The following table gives effective electron mass, layer spacing, effective hole mass and energy above the bulk for 9 sheets that contain selenium. The values were obtained with rev-vdW-DF2, as implemented in VASP 6.6.1.

\begin{tabular}{lrrrrr}
\hline
crystal & form & electron mass (mₑ) & layer spacing (Å) & hole mass (mₑ) & energy above the bulk (J/m²) \\
\hline
B2SeC & 2 layers & 1.1 & 5.9320 & 0.26 & 0.44 \\
Ga2SeS & 3 layers & 0.2 & 7.9120 & 3.07 & 0.27 \\
HfSe2 & 4 layers & 0.3 & 6.1681 & 0.18 & 0.36 \\
Ga4TeSeS2 & 2 layers & 0.2 & 8.0238 & 0.21 & 0.27 \\
GeSnSeS & 3 layers & 0.5 & 5.4678 & 0.46 & 0.55 \\
WSe2 & 5 layers & 0.5 & 6.5569 & 0.87 & 0.37 \\
Ge2SeS & 4 layers & 1.8 & 5.3907 & 0.41 & 0.52 \\
AgBiP2Se6 & 2 layers & 0.2 & 6.6913 & 1.18 & 0.30 \\
GaInSe2 & 2 layers & 0.1 & 8.1986 & 2.33 & 0.25 \\
\hline
\end{tabular}

As a tendency, the layer spacing is smaller for the crystals with a higher energy above the bulk. GeSnSeS does not follow this tendency: its energy above the bulk is higher than that of Ge2SeS (0.55 J/m² compared with 0.52 J/m²), yet its layer spacing is larger (5.4678 Å compared with 5.3907 Å). Crystals that contain gallium, 3 in this table, reach a mean energy above the bulk of 0.26 J/m². The remaining crystals have a mean of 0.42 J/m².